Crystals of space group P4/mmm: minimum optical phonon frequency, Fermi velocity, maximum zone-centre phonon frequency without LO shift and density of states near the Fermi level

The table below lists minimum optical phonon frequency, Fermi velocity, maximum zone-centre phonon frequency without LO shift and density of states near the Fermi level for 9 crystals of space group P4/mmm, all calculated with r2SCAN in VASP 6.6.1.

| crystal | min. optical phonon at Γ (cm⁻¹) | mean Fermi velocity (×10⁵ m/s) | max. phonon at Γ, no LO shift (cm⁻¹) | DOS within 0.2 eV of the Fermi level (states/eV per atom) |
|---|---|---|---|---|
| ScTiN2 | 279 | 6.6 | 602.0 | 0.3 |
| MgPd | 238 | 8.4 | 253.2 | 0.3 |
| WSi2 | 208 | 3.5 | 484.5 | 0.5 |
| Al2CoCu | 157 | 4.5 | 369.0 | 0.4 |
| TaAlCo2 | 145 | 4.1 | 358.5 | 0.7 |
| Al2Pt | 144 | 8.4 | 335.8 | 0.4 |
| TaCo2Ir | 128 | 3.4 | 245.9 | 0.6 |
| PtW | 105 | 4.9 | 164.8 | 0.7 |
| AlIn | 97 | 14.7 | 213.3 | 0.4 |

Of all entries, ScTiN2 shows the highest minimum optical phonon frequency, 279 cm⁻¹, and AlIn the lowest, 97 cm⁻¹. In general, a higher maximum zone-centre phonon frequency without LO shift comes with a higher minimum optical phonon frequency in this table.

Al2CoCu goes against this: its maximum zone-centre phonon frequency without LO shift is higher than that of MgPd (369.0 cm⁻¹ against 253.2 cm⁻¹), yet its minimum optical phonon frequency is lower, 157 cm⁻¹ against 238 cm⁻¹. Averaged over the 4 crystals that contain aluminium, the minimum optical phonon frequency is 136 cm⁻¹, compared with 192 cm⁻¹ for the rest.